We look at 13 crystals that contain beryllium. The table gives their band gap, mean nearest-neighbour distance and density. The values were calculated in VASP with LAK. The mean atomic mass does not come from the calculations. It is found from the formula alone.

```
crystal       structure  band gap (eV)  mean nearest-neighbour distance (Å)  mean atomic mass (u)  density (g/cm³)
BeSeO4              I-4          5.132                                1.630                 25.33              3.3
Be2C       antifluorite          1.823                                1.870                 10.01              2.5
BeCd3Se4          P-43m          1.780                                2.453                 82.77              5.1
Be3CdSe4          P-43m          3.518                                2.345                 56.92              4.6
HfBe2            P6/mmm          0.000                                2.364                 65.50              8.2
BeO           rock salt          9.782                                1.818                 12.51              3.5
BeSO4               I-4          7.786                                1.493                 17.51              2.5
Be3CdSeS3          Amm2          2.430                                2.228                 39.32              3.6
BeCdSe2           P-4m2          2.241                                2.404                 69.84              4.9
BeSe        zinc blende          3.562                                2.252                 43.99              4.2
CaBe2N2          I4/mcm          3.160                                1.820                 17.22              2.7
BeNi          CsCl type          0.000                                2.263                 33.85              6.3
MgBe2P2           P-3m1          1.229                                2.302                 20.86              2.4
```

There is a trend. A higher mean atomic mass tends to go with a larger mean nearest-neighbour distance. Compare BeSeO4 and Be2C. The mean atomic mass is higher for BeSeO4, 25.33 u against 10.01 u. Still, the mean nearest-neighbour distance of BeSeO4 is smaller, 1.630 Å against 1.870 Å. Of all the crystals, BeCd3Se4 has the largest mean nearest-neighbour distance. It is 2.453 Å. At the other end stands BeSO4, with 1.493 Å.